For 13 films that contain fluorine, GPAW calculations at the PBE level give the electron affinity and band gap shown below. Structural relaxation used a different method, PBEsol.

| crystal | crystal structure | film | electron affinity (eV) | band gap (eV) |
|---|---|---|---|---|
| ZnCdF4(010) | Cmmm | 14.0 Å | 5.3 | 2.67 |
| CsBrF6(11-20) | R-3 | 4.0 Å | 4.4 | 3.73 |
| NaZnF3(001) | Pnma | 10.8 Å | 3.4 | 3.79 |
| CsRbTiF6(11-20) | P3m1 | 12.1 Å | 3.2 | 4.55 |
| MgF2(110) | rutile | 13.1 Å | 2.9 | 6.05 |
| SnF2(001) | P4_12_12 | 10.2 Å | 2.3 | 2.89 |
| NaTlF2(11-20) | R-3m | 7.0 Å | 2.2 | 3.11 |
| RbSO2F(001) | P2_1/m | 20.4 Å | 2.0 | 4.05 |
| CaPbF4(010) | P2_1/m | 7.5 Å | 1.9 | 4.71 |
| K2SiF6(110) | Fm-3m | 11.5 Å | 1.5 | 6.64 |
| CaHfO2F2(11-20) | R3m | 7.4 Å | 1.5 | 4.16 |
| SrF2(010) | Pnma | 7.5 Å | 1.2 | 6.10 |
| LiF(110) | rock salt | 4.3 Å | 1.2 | 5.67 |

As electron affinity rises, band gap mostly falls. Compare MgF2(110) with CaHfO2F2(11-20). With 2.9 eV, MgF2(110) has the larger electron affinity (against 1.5 eV), yet its band gap of 6.05 eV is larger than the 4.16 eV of CaHfO2F2(11-20).